Density and lattice parameter a across crystals of space group P4/m that contain oxygen

This table brings together 12 crystals of space group P4/m that contain oxygen and reports their density and lattice parameter a, which we compute with SevenNet-l3i5 in SevenNet 0.13.0.

| crystal | density (g/cm³) | a (Å) |
|---|---|---|
| Li2NbVO6 | 3.87 | 5.293 |
| Sr2HfSnO6 | 6.80 | 5.764 |
| Na2TaNbO6 | 5.58 | 5.561 |
| Li2TaNbO6 | 5.42 | 5.448 |
| Sr2ZrHfO6 | 6.33 | 5.812 |
| Li2NbSbO6 | 4.63 | 5.420 |
| Sr4Ta2AlGaO12 | 6.64 | 5.580 |
| Li2TaPO6 | 5.50 | 5.026 |
| Li2TaSbO6 | 5.94 | 5.407 |
| Li2TaVO6 | 5.26 | 5.281 |
| Li2NbBiO6 | 5.42 | 5.563 |
| Sr2HfPbO6 | 7.46 | 5.861 |

On the whole, the density grows with the lattice parameter a: where the lattice parameter a is larger, the density is mostly higher too. One exception involves Li2NbSbO6 and Li2TaPO6. Although Li2NbSbO6 has the larger lattice parameter a, with 5.420 Å against 5.026 Å, its density of 4.63 g/cm³ is lower than that of Li2TaPO6, 5.50 g/cm³. The comparison of Li2NbBiO6 with Li2TaSbO6 gives a further counterexample. Here Li2NbBiO6 has the larger lattice parameter a (5.563 Å against 5.407 Å), and its density nonetheless is lower (5.42 g/cm³ against 5.94 g/cm³). Of the crystals in the table, 3 contain hafnium. Their mean lattice parameter a is 5.812 Å, against 5.398 Å for the remainder.